For 12 titanium-doped crystals that contain carbon, the change in volume per atom and substitution energy below were calculated with PBE using the unnamed code.

| crystal | crystal structure | defect | change in volume (%) | substitution energy (eV) |
|---|---|---|---|---|
| Zr3Ta2C5 | R-3m | Ti-doped, cell of 30 atoms | -1.34 | 0.36 |
| ZrHf2CN2 | P3m1 | Ti-doped, cell of 24 atoms | -1.27 | 0.29 |
| ZrHfCN | R3m | Ti-doped, cell of 28 atoms | -1.15 | 0.43 |
| Hf8C5 | R-3m | Ti-doped, cell of 26 atoms | -0.89 | 0.11 |
| Zr4WC5 | R-3m | Ti-doped, cell of 40 atoms | -0.81 | 0.29 |
| Ta2NbC3 | P-3m1 | Ti-doped, cell of 24 atoms | -0.75 | -0.83 |
| TaMoCN | P3m1 | Ti-doped, cell of 32 atoms | -0.55 | -0.42 |
| Nb5C2N3 | Cm | Ti-doped, cell of 30 atoms | -0.52 | 0.00 |
| Ta3Nb2C5 | R-3m | Ti-doped, cell of 40 atoms | -0.44 | -0.84 |
| Ta3CN2 | Amm2 | Ti-doped, cell of 36 atoms | -0.41 | -0.07 |
| HfNbW2C3 | R3m | Ti-doped, cell of 28 atoms | -0.33 | -0.15 |
| TaNb3C3 | R3m | Ti-doped, +1.5% biaxial strain in the (0001) plane, cell of 28 atoms | -0.30 | -0.11 |

The largest change in volume per atom belongs to Ti-doped TaNb3C3 (-0.30 %), the smallest change in volume per atom to Ti-doped Zr3Ta2C5 (-1.34 %). As a rule, the change in volume per atom is smaller where the substitution energy is higher. Ti-doped Ta3CN2 and Ti-doped Ta2NbC3 run against the tendency. Ti-doped Ta3CN2 has the higher substitution energy, -0.07 eV against -0.83 eV, yet the larger change in volume per atom, -0.41 % against -0.75 %. Likewise, the substitution energy of Ti-doped TaNb3C3 is higher than that of Ti-doped Ta3Nb2C5 (-0.11 eV against -0.84 eV), while its change in volume per atom is larger (-0.30 % against -0.44 %). Averaged over the 4 crystals that contain zirconium, the change in volume per atom is -1.14 %. Over the others it is -0.52 %. The energies given are for neutral defects, taking the pure elements as the source and sink of exchanged atoms.